Crystals that contain silver and their volume per atom and basal-plane Drude plasma energy

The table lists 11 crystals that contain silver. For each, it gives the volume per atom and basal-plane Drude plasma energy. All values were calculated with PBEsol in the unnamed plane-wave code.

```
crystal,structure,volume per atom (Å³),basal-plane Drude plasma energy (eV)
CuAgSn3,P3m1,22.23,7.662
AgSb,P3m1,21.79,7.944
InAg,P3m1,20.36,8.068
InAgAuPd,P3m1,20.03,6.335
CuAgGe2,P-3m1,17.04,8.194
TiAg3,P4/mmm,16.51,5.702
Al4Ag,I4/m,16.37,9.027
CuAg2,I4/mmm,14.92,8.603
AgRu,R-3m,14.83,7.619
Cu2AgRu,P4/mmm,13.24,4.740
Cu3Ag,I4/mmm,12.71,8.694
```

Among these crystals, Al4Ag has the highest basal-plane Drude plasma energy. Cu2AgRu has the lowest one. The volume per atom and the basal-plane Drude plasma energy show no clear relation in this table. A similar volume per atom does not mean a similar basal-plane Drude plasma energy. TiAg3 has 16.51 Å³ and Al4Ag has 16.37 Å³. Yet their basal-plane Drude plasma energy values are 5.702 eV and 9.027 eV.